Density and volume per atom across crystals of two elements

I ran RPBE calculations in VASP 6.6.1 for 9 crystals of two elements. The table gives their density and volume per atom. The mean atomic mass was not calculated. It is read off from the formula of each crystal.

| crystal | density (g/cm³) | mean atomic mass (u) | volume per atom (Å³) |
|---|---|---|---|
| PtSb (rock salt) | 12.13 | 158.4 | 21.68 |
| HfO2 (rutile) | 9.00 | 70.2 | 12.94 |
| FeNi3 (Cu3Au type) | 8.38 | 58.0 | 11.49 |
| CdS (rock salt) | 5.55 | 72.2 | 21.62 |
| CuO (P4/mmm) | 5.49 | 39.8 | 12.04 |
| MnO (rock salt) | 5.09 | 35.5 | 11.56 |
| ZnS (wurtzite) | 3.83 | 48.7 | 21.14 |
| CO2 (I-42d) | 3.01 | 14.7 | 8.10 |
| Li2Se (antifluorite) | 2.74 | 31.0 | 18.73 |

Crystals with a larger volume per atom mostly have a higher mean atomic mass as well. It is a tendency, not a strict rule. Li2Se is one case that doesn't fit. Its volume per atom of 18.73 Å³ is larger than the 11.49 Å³ of FeNi3. Its mean atomic mass of 31.0 u is lower than the 58.0 u of FeNi3. A further case is ZnS next to HfO2. The volume per atom is 21.14 Å³ for ZnS and 12.94 Å³ for HfO2, which makes it larger for ZnS. The mean atomic mass of ZnS, at 48.7 u, is still lower than that of HfO2, at 70.2 u. For the 4 crystals that contain oxygen, I get a mean volume per atom of 11.16 Å³. The remaining ones give 18.93 Å³. The volume per atom ranges from 8.10 Å³ for CO2 to 21.68 Å³ for PtSb. With 21.68 Å³ and 21.62 Å³, PtSb and CdS are close in volume per atom. In mean atomic mass they are not, at 158.4 u against 72.2 u.